# Crystals that contain hafnium: minimum direct gaps

For 12 crystals that contain hafnium we calculated the minimum direct gaps with LAK, using VASP, and collected the results in the table below. Before these calculations, all structures had been relaxed with r2SCAN. No calculation went into the mean atomic mass. It is derived from the formula of each crystal.

```
crystal             mean atomic mass (u)  minimum direct gap (eV)
HfTi3O8 (C2/m)                      37.5                     2.46
HfWO5 (I4mm)                        63.2                     2.04
HfO2 (C2/m)                         70.2                     5.95
ZrHf3O8 (Cmmm)                      62.9                     4.14
ZrHf3O8 (I-42m)                     62.9                     5.25
ZrHf2TiO8 (C222)                    52.0                     3.57
HfGeO4 (P-6m2)                      52.5                     4.75
Sr3HfTiO7 (I4mm)                    50.1                     2.73
Mg2HfGeSe6 (R3)                     77.4                     0.61
HfTi3O8 (Cm)                        37.5                     3.15
Hf3SnO8 (P2/m)                      65.2                     4.13
BaSrHf2O6 (P4/mmm)                  67.8                     4.78
```

HfO2 has the largest minimum direct gap in the table, at 5.95 eV. The smallest minimum direct gap belongs to Mg2HfGeSe6, at 0.61 eV. Knowing the mean atomic mass of a crystal in this table tells you little about its minimum direct gap. With mean atomic masses of 63.2 u and 62.9 u, HfWO5 and ZrHf3O8 (I-42m) are nearly alike in this respect. Their minimum direct gaps, however, are 2.04 eV and 5.25 eV.